Calculated change in volume per atom, distance to the site's neighbours and maximum gap near the Fermi level for point defects in crystals that contain gallium

Listed here are 6 point defects in crystals that contain gallium together with their change in volume per atom, distance to the site's neighbours and maximum gap near the Fermi level. The values were computed with PBEsol in VASP.

```
crystal     crystal structure                      defect  change in volume (%)  mean distance to neighbours (Å)  max. gap near the Fermi level (eV)
Ga3AlN4                 P-43m                    8.33% Sn                  2.89                           2.0930                                 1.9
AlGaIn2O6               P-6m2                     5.56% F                  2.38                           2.0769                                 1.6
GaAlN2                 Pmn2_1  Zn-doped, cell of 32 atoms                  0.34                           2.0049                                 2.8
Ga2InSb2As              I-4m2  Hf-doped, cell of 30 atoms                  0.30                           2.7539                                 0.2
AlGa2SbAs2                 Cm                      25% Ge                  0.18                           2.4427                                 0.4
Sc3GaN4                  Pmmm                     6.25% O                 -0.33                           2.2560                                 0.6
```

The data indicate that a smaller maximum gap near the Fermi level is usually found alongside a larger distance to the site's neighbours. Compared with AlGaIn2O6 with 5.56% F, Ga3AlN4 with 8.33% Sn has a larger distance to the site's neighbours, 2.0930 Å against 2.0769 Å. Its maximum gap near the Fermi level, however, is larger: 1.9 eV against 1.6 eV. The maximum gap near the Fermi level ranges from 0.2 eV for Hf-doped Ga2InSb2As to 2.8 eV for Zn-doped GaAlN2. For the 3 entries that contain nitrogen, the mean maximum gap near the Fermi level comes to 1.8 eV. The rest of the table averages 0.7 eV.